Crystals of space group I4/mmm: transverse speed of sound and minimum optical phonon frequency

For 9 crystals of space group I4/mmm, this entry gives transverse speed of sound and minimum optical phonon frequency as obtained from PBEsol calculations in the unnamed code. The mean atomic mass is not a calculated result. It follows from the chemical formula.

| crystal | transverse speed of sound (km/s) | min. optical phonon at Γ (cm⁻¹) | mean atomic mass (u) |
|---|---|---|---|
| Mn2Al | 4.6 | 314 | 45.62 |
| LaC2 | 2.6 | 288 | 54.31 |
| Ti2NbN3 | 5.3 | 167 | 38.44 |
| V7Ir | 3.0 | 151 | 68.60 |
| Sc2Al4FeGe2 | 3.6 | 92 | 44.33 |
| ScPd7As2 | 2.2 | 74 | 93.97 |
| LiAu8 | 1.2 | 61 | 175.86 |
| Nb5W2 | 2.2 | 57 | 118.89 |
| Ba2Ca3As2O2 | 2.6 | 48 | 64.08 |

In most cases, a crystal whose mean atomic mass is higher has a lower transverse speed of sound. Against the trend, V7Ir combines a higher mean atomic mass than LaC2 (68.60 u versus 54.31 u) with a higher transverse speed of sound (3.0 km/s versus 2.6 km/s). Between LiAu8, at 1.2 km/s, and Ti2NbN3, at 5.3 km/s, lie all other transverse speeds of sound of the table.